### Computed formation energy and volume per atom of selected crystals of space group R-3m that contain platinum

The formation energy and volume per atom shown for the following 14 crystals of space group R-3m that contain platinum were obtained by calculation, with MACE-MPA-0 as the method and MACE as the code.

```
crystal    formation energy (eV/atom)  volume per atom (Å³)
AlPt                          -0.7681                 15.03
NiAgPt2                       -0.0326                 15.00
CsPt2S3                       -0.7139                 27.59
Fe2Ni2Pt                      -0.0075                 12.72
Fe5Ni3Pt2                      0.0082                 12.97
PtTe                          -0.3947                 24.09
KPt2S3                        -0.6881                 23.77
RbPt2S3                       -0.6878                 25.31
CuPt                          -0.1659                 13.99
Co3PtSnS2                     -0.1242                 15.02
Zr2FePt3                      -0.7376                 17.05
Ni3Pt                          0.0252                 12.45
Pt4Os                          0.0392                 15.34
FePt                          -0.1288                 14.05
```

Crystals with a higher formation energy tend to have a smaller volume per atom. One exception is Pt4Os. Its formation energy of 0.0392 eV/atom is higher than the -0.1659 eV/atom of CuPt, but its volume per atom, 15.34 Å³, is larger than that of CuPt, 13.99 Å³. The same kind of exception appears for PtTe and AlPt. Of the two, PtTe has the higher formation energy, -0.3947 eV/atom against -0.7681 eV/atom, but its volume per atom is larger: 24.09 Å³ against 15.03 Å³ for AlPt. The 4 crystals that contain nickel have a mean formation energy of -0.0017 eV/atom, while the others have a mean of -0.4370 eV/atom.